For 12 point defects in crystals that contain antimony, the change in volume per atom and maximum gap near the Fermi level were calculated with PBEsol using VASP 6.6.1 and are given below.

```json
[
  {"crystal": "Ir2SbAsS2", "crystal structure": "P2_1", "defect": "Sn-doped, cell of 24 atoms", "change in volume (%)": 0.1, "max. gap near the Fermi level (eV)": 0.97},
  {"crystal": "B3BiSbAs", "crystal structure": "P3m1", "defect": "Si-doped, cell of 24 atoms", "change in volume (%)": -0.7, "max. gap near the Fermi level (eV)": 0.46},
  {"crystal": "K2Mg2SbAs", "crystal structure": "C2/c", "defect": "Te-doped, cell of 24 atoms", "change in volume (%)": 2.7, "max. gap near the Fermi level (eV)": 1.20},
  {"crystal": "CsRbAgSbCl6", "crystal structure": "F-43m", "defect": "Zn-doped, cell of 40 atoms", "change in volume (%)": -4.2, "max. gap near the Fermi level (eV)": 1.04},
  {"crystal": "K3Au3Sb2", "crystal structure": "R-3m", "defect": "Ba-doped, cell of 32 atoms", "change in volume (%)": -0.6, "max. gap near the Fermi level (eV)": 0.86},
  {"crystal": "LiZnSb", "crystal structure": "P6_3mc", "defect": "Cu-doped, cell of 24 atoms", "change in volume (%)": -1.7, "max. gap near the Fermi level (eV)": 0.40},
  {"crystal": "Cs2AgSbCl6", "crystal structure": "Fm-3m", "defect": "S-doped, cell of 30 atoms", "change in volume (%)": -1.8, "max. gap near the Fermi level (eV)": 1.00},
  {"crystal": "LiZn3SbO6", "crystal structure": "R-3c", "defect": "Pt-doped, cell of 44 atoms", "change in volume (%)": 2.5, "max. gap near the Fermi level (eV)": 1.01},
  {"crystal": "Al2InSb2As", "crystal structure": "P3m1", "defect": "Si-doped, cell of 24 atoms", "change in volume (%)": -2.1, "max. gap near the Fermi level (eV)": 0.25},
  {"crystal": "Li3SbS3", "crystal structure": "R-3", "defect": "Si-doped, cell of 28 atoms", "change in volume (%)": -0.5, "max. gap near the Fermi level (eV)": 0.89},
  {"crystal": "Al3SbAs2", "crystal structure": "Imm2", "defect": "S-doped, cell of 30 atoms", "change in volume (%)": -2.6, "max. gap near the Fermi level (eV)": 1.13},
  {"crystal": "ScNiSb", "crystal structure": "half-Heusler", "defect": "25% Hf", "change in volume (%)": -0.1, "max. gap near the Fermi level (eV)": 0.44}
]
```

The largest maximum gap near the Fermi level belongs to Te-doped K2Mg2SbAs (1.20 eV). The smallest belongs to Si-doped Al2InSb2As (0.25 eV). The maximum gap near the Fermi level does not follow the change in volume per atom in any clear way here.